## Table of bulk moduli for crystals of two elements

For 9 crystals of two elements I calculated the bulk moduli with PBEsol, using the unnamed plane-wave code, and collected the results below. No calculation is behind the mean atomic mass. It is read off the formula.

```
crystal           bulk modulus (GPa)  mean atomic mass (u)
SnCl (P6_3mc)                     37                    77
LuSi (Cmcm)                      103                   102
HoRh (CsCl type)                 114                   134
Cu3Ge (P6_3/mmc)                 149                    66
CoSi2 (fluorite)                 194                    38
PtAu (P-6m2)                     224                   196
TaRu (P4/mmm)                    275                   141
WB (Cmcm)                        360                    97
CrN (P-6m2)                      387                    33
```

The highest bulk modulus belongs to CrN (387 GPa), the lowest to SnCl (37 GPa). There is no clear trend linking mean atomic mass to bulk modulus among these crystals.